This table gives the gap between filled and empty levels and maximum atomic spin moment of 6 point defects in crystals that contain aluminium. The values are results of calculations with PBEsol in Quantum ESPRESSO. The crystal structures had been relaxed beforehand with PBE.

```
crystal	crystal structure	defect	gap between filled and empty levels (eV)	max. spin moment of an atom (μB)
K8LiAlP4	C2/m	25% Ge	0.000	0.259
Ba2TaAlO6	P4/mmm	Ta vacancy, cell of 39 atoms	0.000	0.467
AlN	wurtzite	C-doped, cell of 36 atoms	0.161	0.329
ScAlN2	Cm	16.7% Sr	0.000	0.277
AlGaO3	Cm	16.7% N	0.022	0.584
AlBO3	R-3c	Ge-doped, cell of 40 atoms	0.473	0.140
```

Knowing the maximum atomic spin moment of a crystal in this table does not tell us much about its gap between filled and empty levels.